Results for crystals that contain zinc: volume per atom and density

Calculations with PBE in VASP 6.6.1 provide the volume per atom and density of 9 crystals that contain zinc, which are set out in the table below. The mean atomic mass listed in the table is not a result of the calculations but follows directly from the chemical formula.

| crystal | volume per atom (Å³) | density (g/cm³) | mean atomic mass (u) |
|---|---|---|---|
| ZnBr3 (I4/mmm) | 30.80 | 4.1 | 76 |
| ZnSb3 (Cu3Au type) | 25.53 | 7.0 | 108 |
| ZnS (Cm) | 20.18 | 4.0 | 49 |
| ZnCl3 (Fm-3m) | 19.83 | 3.6 | 43 |
| ZnAs (Cmmm) | 18.22 | 6.4 | 70 |
| Zn5O3 (P-6m2) | 15.92 | 4.9 | 47 |
| Zn6O (R-3m) | 14.52 | 6.7 | 58 |
| Zn2GeN2 (I4/mmm) | 13.04 | 5.9 | 46 |
| ZnC4 (P6/mmm) | 12.32 | 3.1 | 23 |

Of all the crystals listed, ZnBr3 shows the largest volume per atom (30.80 Å³), while the smallest volume per atom belongs to ZnC4 (12.32 Å³). There is a general tendency for the mean atomic mass to increase along with the volume per atom: a larger volume per atom usually goes together with a higher mean atomic mass. An exception can be seen in ZnCl3 compared with Zn6O, since ZnCl3 has a larger volume per atom (19.83 Å³ as opposed to 14.52 Å³) but a lower mean atomic mass (43 u as opposed to 58 u). A further exception is found for ZnS and ZnAs. Of the two, ZnS has the larger volume per atom (20.18 Å³ against 18.22 Å³), yet its mean atomic mass of 49 u is lower than the 70 u of ZnAs.